The table below lists the mean nearest-neighbour distance and surface energy of 7 films that contain hafnium, as calculated with CHGNet 0.3.0 in the chgnet package.

```
crystal           crystal structure    film  mean nearest-neighbour distance (Å)  surface energy (J/m²)
Hf3Si2(101)                  P4/mbm   9.6 Å                                2.632                  1.596
Hf2NiCu(010)                   Amm2   4.8 Å                                2.578                  1.452
HfFeGe(10-10)                 P-62m  11.2 Å                                2.544                  1.389
Hf2TiN3(001)                   Immm   9.4 Å                                2.139                  1.237
HfTaN2(11-20)                 P-6m2   6.0 Å                                2.120                  1.089
HfSnO4(100)                    Cmmm  13.5 Å                                2.041                  0.836
HfAl2PbO6(11-20)              P-3m1   7.0 Å                                1.907                  0.355
```

Without exception, the ranking of the crystals by surface energy matches their ranking by mean nearest-neighbour distance.